## Crystals that contain lithium compared by elastic constant C44 and Poisson's ratio

Below are the elastic constant C44 and Poisson's ratio of 8 crystals that contain lithium. They come from PBEsol calculations in VASP.

<table>
<tr><th>crystal</th><th>structure</th><th>C44 (GPa)</th><th>Poisson's ratio</th></tr>
<tr><td>Li2CuP</td><td>P6_3/mmc</td><td>34</td><td>0.201</td></tr>
<tr><td>Li4BrN</td><td>R-3m</td><td>27</td><td>0.215</td></tr>
<tr><td>Li5MoP2N</td><td>P4/mmm</td><td>61</td><td>0.232</td></tr>
<tr><td>LiGaO2</td><td>R-3m</td><td>52</td><td>0.246</td></tr>
<tr><td>Li7NbO6</td><td>R3</td><td>76</td><td>0.253</td></tr>
<tr><td>LiBF4</td><td>P-43m</td><td>14</td><td>0.330</td></tr>
<tr><td>LiTlSe2</td><td>I-42d</td><td>17</td><td>0.335</td></tr>
<tr><td>Li2PtSb</td><td>F-43m</td><td>63</td><td>0.336</td></tr>
</table>

Elastic constant C44 and Poisson's ratio vary without a clear pattern across the table. For Poisson's ratio, Li2PtSb stands at the top with 0.336. Li2CuP stands at the bottom with 0.201.